Calculated volume per atom and density of crystals of three elements

For 6 crystals of three elements we tabulate the volume per atom and density. These are computed results, obtained with PBE using VASP. The mean atomic mass in the table is not a calculated result. It follows directly from the chemical formula.

| crystal | structure | mean atomic mass (u) | volume per atom (Å³) | density (g/cm³) |
|---|---|---|---|---|
| Ni5PdSn2 | Pmm2 | 79.7 | 13.6 | 9.698 |
| Nb3Te5Se | Cm | 110.6 | 25.3 | 7.272 |
| ZnCd2Se3 | I4/mmm | 87.9 | 22.4 | 6.511 |
| V6AlSb | Pm-3 | 56.8 | 14.5 | 6.502 |
| Ge3SnTe4 | Cmmm | 105.9 | 28.5 | 6.159 |
| Si6GeSn5 | P3m1 | 69.6 | 26.8 | 4.305 |

The largest volume per atom in the table belongs to Ge3SnTe4, at 28.5 Å³, and the smallest to Ni5PdSn2, at 13.6 Å³. The density and the volume per atom tend to move in opposite directions: a higher density mostly goes with a smaller volume per atom. The trend does not hold for Nb3Te5Se and V6AlSb. Although the density of Nb3Te5Se is higher (7.272 g/cm³ against 6.502 g/cm³), its volume per atom of 25.3 Å³ is larger than the 14.5 Å³ of V6AlSb. Nb3Te5Se has more volume per atom than V6AlSb and is nonetheless the denser of the two. This is explained fully by the mean atomic mass, 110.6 u for Nb3Te5Se compared with 56.8 u for V6AlSb, since density is that mass divided by the volume per atom. Although ZnCd2Se3 and V6AlSb are almost matched in density (6.511 g/cm³ versus 6.502 g/cm³), they are well apart in volume per atom (22.4 Å³ versus 14.5 Å³).